## Calculated maximum gap near the Fermi level and substitution energy of point defects in crystals that contain tellurium

For 9 point defects in crystals that contain tellurium, we calculated the maximum gap near the Fermi level and substitution energy using r2SCAN+rVV10 as implemented in VASP 6.6.1, and the results are collected here.

| crystal | crystal structure | defect | max. gap near the Fermi level (eV) | substitution energy (eV) |
|---|---|---|---|---|
| Ge4Sb2Te7 | R-3m | Bi-doped, cell of 52 atoms | 0.3 | 0.945 |
| WTe2 | P6_3/mmc | I-doped, cell of 24 atoms | 0.5 | 1.051 |
| GeBi4Te7 | P-3m1 | S-doped, cell of 36 atoms | 0.7 | -0.109 |
| Sb2Te3 | R-3m | Hg-doped, cell of 35 atoms | 0.5 | 0.339 |
| GeBi2Te4 | R-3m | S-doped, cell of 28 atoms | 0.8 | -0.144 |
| WMo2Te4Se2 | P-6m2 | As-doped, cell of 36 atoms | 0.4 | 0.746 |
| W2Mo2Te5Se2S | Cm | P-doped, cell of 24 atoms | 0.4 | 0.291 |
| Bi3SbTe5Se | Cm | Hg-doped, cell of 40 atoms | 0.6 | 0.538 |
| Ge2Sb4Te7Se | Cm | Cd-doped, cell of 28 atoms | 0.3 | -0.527 |

For the 3 crystals that contain bismuth, the maximum gap near the Fermi level averages 0.7 eV. The other crystals average 0.4 eV. In this table, the maximum gap near the Fermi level and the substitution energy show no clear relation. Energies are given for neutral defects, where atoms are exchanged with the pure elements.